Calculations with LDA+U in SIESTA were carried out for 9 crystals of four elements. The table lists the resulting maximum zone-centre phonon frequency without LO shift and minimum direct gap.

| crystal | max. phonon at Γ, no LO shift (cm⁻¹) | minimum direct gap (eV) |
|---|---|---|
| AlInCu2Se4 (P-3m1) | 366.1 | 0.804 |
| ZrTiPb2O6 (I4/m) | 809.1 | 2.289 |
| TiSnPb2O6 (Fm-3m) | 824.5 | 2.556 |
| ZrTiPb2O6 (Pmm2) | 741.5 | 2.520 |
| TiPbBi2O6 (R3) | 609.8 | 2.171 |
| AlInCu2S4 (P-3m1) | 465.9 | 1.367 |
| CaPbC2O6 (R-3) | 1457.8 | 4.224 |
| AlInCu2O4 (P-3m1) | 772.8 | 1.928 |
| Ba2CdWO6 (Fm-3m) | 865.3 | 3.265 |

Of all entries, CaPbC2O6 had the highest maximum zone-centre phonon frequency without LO shift (1457.8 cm⁻¹) and AlInCu2Se4 the lowest (366.1 cm⁻¹). In most cases, the crystals with the larger minimum direct gap also showed the higher maximum zone-centre phonon frequency without LO shift. The trend did not hold for ZrTiPb2O6 (Pmm2) compared with ZrTiPb2O6 (I4/m). Although ZrTiPb2O6 (Pmm2) had the larger minimum direct gap (2.520 eV versus 2.289 eV), its maximum zone-centre phonon frequency without LO shift (741.5 cm⁻¹) was lower than that of ZrTiPb2O6 (I4/m) (809.1 cm⁻¹). The maximum zone-centre phonon frequency without LO shift decreased at every step down the group: AlInCu2O4 772.8 cm⁻¹, AlInCu2S4 465.9 cm⁻¹, AlInCu2Se4 366.1 cm⁻¹. The results said nothing about whether all of these crystals could be made. Several were purely hypothetical.